Maximum atomic spin moment and density of states near the Fermi level for sheets that contain sulfur

Set: 8 sheets that contain sulfur. Quantities: maximum atomic spin moment and density of states near the Fermi level. Source: PBE calculations in CP2K 2026.2.

```
crystal	max. spin moment of an atom (μB)	DOS within 0.2 eV of the Fermi level (states/eV per atom)
Re3Se5S	0.44	0.642
VW2SeS5	0.64	0.321
VW2Se3S3	0.78	0.295
VTeS	0.96	0.473
HfVS4	1.34	0.448
CrS2	2.70	0.782
Mn2BiPS6	4.07	0.339
CrBi2Te2S2	4.12	0.562
```

Top of the range in maximum atomic spin moment: CrBi2Te2S2, 4.12 μB. Bottom: Re3Se5S, 0.44 μB. No clear trend links the maximum atomic spin moment to the density of states near the Fermi level here. Group 1: the 3 crystals that contain selenium, mean maximum atomic spin moment 0.62 μB. Group 2: all others, mean maximum atomic spin moment 2.64 μB.